Density, maximum zone-centre phonon frequency without LO shift and Fermi velocity for crystals that contain silver

This table holds calculated density, maximum zone-centre phonon frequency without LO shift and Fermi velocity for 9 crystals that contain silver. The calculations used LDA as implemented in GPAW.

```
crystal            density (g/cm³)  max. phonon at Γ, no LO shift (cm⁻¹)  mean Fermi velocity (×10⁵ m/s)
Mg2AgAu (Heusler)            8.770                                 265.6                          12.923
MgAg2 (Immm)                 8.037                                 237.2                          12.276
Li2AgSn (Heusler)            6.330                                 366.5                          11.131
Cd2AgSn (F-43m)              9.151                                  99.2                          10.494
LiAg (I4_1/amd)              6.436                                 384.7                           9.012
LiMgAgSn (F-43m)             6.088                                 308.6                           8.858
HfInAg2 (Heusler)           11.781                                 142.9                           7.167
Zr2Ag (I4/mmm)               8.087                                 204.7                           4.186
MnNiAg2 (P4/mmm)             9.829                                 222.1                           3.763
```

- The highest density belongs to HfInAg2, at 11.781 g/cm³. The lowest density belongs to LiMgAgSn, at 6.088 g/cm³.
- Where the density is higher, the maximum zone-centre phonon frequency without LO shift is usually lower.
- Compare LiAg and LiMgAgSn: density 6.436 g/cm³ against 6.088 g/cm³, maximum zone-centre phonon frequency without LO shift 384.7 cm⁻¹ against 308.6 cm⁻¹. Despite the higher density, LiAg has the higher maximum zone-centre phonon frequency without LO shift.
- The mean density is 6.285 g/cm³ among the 3 crystals that contain lithium and 9.276 g/cm³ among the others.